Calculations with LDA (VWN), run in FLEUR, supply the density of states near the Fermi level and Fermi velocity of the 9 elemental crystals in the table. Before these calculations, the crystal structures had been relaxed with PBE.

| crystal | structure | DOS within 0.2 eV of the Fermi level (states/eV per atom) | mean Fermi velocity (×10⁵ m/s) |
|---|---|---|---|
| Ti | hcp | 1.1 | 2.5 |
| Pd | fcc | 2.3 | 2.8 |
| Ti | fcc | 1.8 | 3.4 |
| Fe | fcc | 1.8 | 3.5 |
| Rh | fcc | 1.4 | 5.9 |
| Ru | hcp | 0.8 | 6.7 |
| Au | bcc | 0.3 | 13.7 |
| In | fcc | 0.4 | 14.4 |
| Al | fcc | 0.4 | 15.2 |

Al has the highest Fermi velocity in the table, 15.2 ×10⁵ m/s, and Ti (hcp) the lowest, 2.5 ×10⁵ m/s. On the whole, the density of states near the Fermi level falls as the Fermi velocity rises: where the Fermi velocity is higher, the density of states near the Fermi level is mostly lower. One exception involves Fe and Ti (hcp). Although Fe has the higher Fermi velocity, with 3.5 ×10⁵ m/s against 2.5 ×10⁵ m/s, its density of states near the Fermi level of 1.8 states/eV per atom is higher than that of Ti (hcp), 1.1 states/eV per atom.